## A table of band gaps for crystals that contain lithium

Below you will find 8 crystals that contain lithium. Their band gaps were calculated with PBE, and Quantum ESPRESSO was the program used. The structures used here were relaxed beforehand with a different method, r2SCAN. Only the mean atomic mass is not calculated here. It is simply derived from the formula of each crystal.

```
crystal            band gap (eV)  mean atomic mass (u)
Li2Sn5 (P4/mbm)             0.00                    87
Li2Pb5 (P4/mbm)             0.00                   150
LiZr (P4/nmm)               0.00                    49
Li3Sb (Fm-3m)               0.71                    36
Li7VAs4 (C2/c)              0.93                    33
Li2PtCl6 (Fm-3m)            1.57                    47
Li7TaAs4 (C2/c)             1.60                    44
Cs2LiSbI6 (Fm-3m)           1.73                   116
```

It is worth checking whether band gap and mean atomic mass are related. For these crystals, no clear link can be seen.